## Calculated density, volume per atom and maximum atomic spin moment for crystals that contain cobalt

The table lists 7 crystals that contain cobalt together with their density, volume per atom and maximum atomic spin moment, as calculated with r2SCAN in VASP 6.6.1.

| crystal | structure | density (g/cm³) | volume per atom (Å³) | max. spin moment of an atom (μB) |
|---|---|---|---|---|
| Co2Ni | Cm | 9.22 | 10.6 | 1.9 |
| Co5Ni4 | I4/mmm | 9.21 | 10.6 | 1.9 |
| CoCu | WC type | 9.03 | 11.3 | 1.9 |
| Fe3Co2Ni | P4/mmm | 8.35 | 11.4 | 3.1 |
| Co3RuSi3Ge | R3 | 7.75 | 11.7 | 0.5 |
| Co6PdRu | Pmm2 | 9.86 | 11.8 | 2.0 |
| HfVCo2 | P4/mmm | 10.34 | 13.9 | 1.3 |

As far as this table goes, the maximum atomic spin moment and the volume per atom look unrelated. The mean maximum atomic spin moment is 2.3 μB among the 3 crystals that contain nickel and 1.4 μB among those that don't. None of the other crystals reaches the maximum atomic spin moment of Fe3Co2Ni, which is 3.1 μB, and none goes below that of Co3RuSi3Ge, which is 0.5 μB.